The table below lists the maximum gap near the Fermi level and maximum shift of a host atom of 8 point defects in crystals that contain selenium, which I calculated with GFN1-xTB in tblite.

```json
[
  {"crystal": "Mo4TeSeS6", "crystal structure": "P3m1", "defect": "Se interstitial, cell of 37 atoms", "max. gap near the Fermi level (eV)": 0.3, "max. shift of a host atom (Å)": 1.412},
  {"crystal": "WMoSe4", "crystal structure": "Pmma", "defect": "Se vacancy (next to 1 Mo and 2 W), cell of 23 atoms", "max. gap near the Fermi level (eV)": 0.4, "max. shift of a host atom (Å)": 0.183},
  {"crystal": "W4SeS7", "crystal structure": "P3m1", "defect": "S vacancy (site 1 of 7), cell of 47 atoms", "max. gap near the Fermi level (eV)": 0.2, "max. shift of a host atom (Å)": 0.073},
  {"crystal": "WSeS", "crystal structure": "C2/m", "defect": "Se interstitial, cell of 25 atoms", "max. gap near the Fermi level (eV)": 0.9, "max. shift of a host atom (Å)": 2.782},
  {"crystal": "MoSeS", "crystal structure": "P-6m2", "defect": "Se interstitial, cell of 37 atoms", "max. gap near the Fermi level (eV)": 0.5, "max. shift of a host atom (Å)": 1.340},
  {"crystal": "W2Se3S", "crystal structure": "P3m1", "defect": "Se-on-S antisite, cell of 24 atoms", "max. gap near the Fermi level (eV)": 1.3, "max. shift of a host atom (Å)": 0.023},
  {"crystal": "Mo2SeS3", "crystal structure": "Pmm2", "defect": "Se interstitial, cell of 25 atoms", "max. gap near the Fermi level (eV)": 0.3, "max. shift of a host atom (Å)": 0.937},
  {"crystal": "WMo3Se6S2", "crystal structure": "P3m1", "defect": "Se interstitial, cell of 37 atoms", "max. gap near the Fermi level (eV)": 0.2, "max. shift of a host atom (Å)": 1.467}
]
```

Comparing maximum shift of a host atom with maximum gap near the Fermi level across these crystals gives no recognisable trend.